### Crystals of space group P-43m compared by volume per atom, density, maximum zone-centre phonon frequency without LO shift and minimum optical phonon frequency

The table lists volume per atom, density, maximum zone-centre phonon frequency without LO shift and minimum optical phonon frequency for 10 crystals of space group P-43m, all computed with PBEsol in VASP 6.6.1.

| crystal | volume per atom (Å³) | density (g/cm³) | max. phonon at Γ, no LO shift (cm⁻¹) | min. optical phonon at Γ (cm⁻¹) |
|---|---|---|---|---|
| NbCu3O4 | 16.60 | 4.3 | 692 | −71.0 |
| Ba4GeBr4 | 46.01 | 3.8 | 129 | 34.4 |
| Ga4Sb3N | 23.30 | 5.9 | 410 | 42.4 |
| Zn4Te3Se | 26.52 | 5.7 | 190 | 52.9 |
| Na3LiCl4 | 26.82 | 1.7 | 317 | 58.8 |
| Zn3BeTe4 | 26.41 | 5.6 | 429 | 59.2 |
| KSrIn3P4 | 29.44 | 3.7 | 378 | 61.5 |
| Li4BrN | 20.21 | 1.7 | 733 | 71.4 |
| ScIn3N4 | 15.17 | 6.1 | 610 | 114.8 |
| Mg3ZnO4 | 11.88 | 3.5 | 531 | 178.7 |

The largest volume per atom belongs to Ba4GeBr4 (46.01 Å³) and the smallest to Mg3ZnO4 (11.88 Å³). Where the maximum zone-centre phonon frequency without LO shift is higher, the volume per atom is mostly smaller. One exception is Li4BrN. Its maximum zone-centre phonon frequency without LO shift is higher than that of Mg3ZnO4 (733 cm⁻¹ vs 531 cm⁻¹), but its volume per atom is larger (20.21 Å³ vs 11.88 Å³). The table reports imaginary frequencies as negative numbers. Seeing one means the structure is not stable in this form.